Below are the density of states near the Fermi level, density and mean nearest-neighbour distance of 7 crystals that contain boron. None of these numbers are measured. They come from PBE+SOC calculations done in VASP.

| crystal | structure | DOS within 0.2 eV of the Fermi level (states/eV per atom) | density (g/cm³) | mean nearest-neighbour distance (Å) |
|---|---|---|---|---|
| HfB | rock salt | 0.6 | 11.14 | 2.4165 |
| LuB2 | P6/mmm | 0.3 | 9.71 | 2.1231 |
| YB2 | P6/mmm | 0.3 | 5.06 | 2.1709 |
| ZrB2 | P6/mmm | 0.1 | 6.07 | 2.0698 |
| HfB2 | P6/mmm | 0.1 | 11.14 | 2.0486 |
| TiB2 | P6/mmm | 0.1 | 4.49 | 1.9611 |
| ScB2 | P6/mmm | 0.3 | 3.66 | 2.0540 |

Crystals with a higher density of states near the Fermi level tend to have a larger mean nearest-neighbour distance as well, though this is a tendency rather than a strict rule. The trend does not hold everywhere. ScB2 has a higher density of states near the Fermi level than ZrB2 (0.3 states/eV per atom vs. 0.1 states/eV per atom), and still its mean nearest-neighbour distance (2.0540 Å) is smaller than that of ZrB2 (2.0698 Å). Going down the group in the series TiB2 1.9611 Å, ZrB2 2.0698 Å, HfB2 2.0486 Å, the mean nearest-neighbour distance does not change in one direction throughout.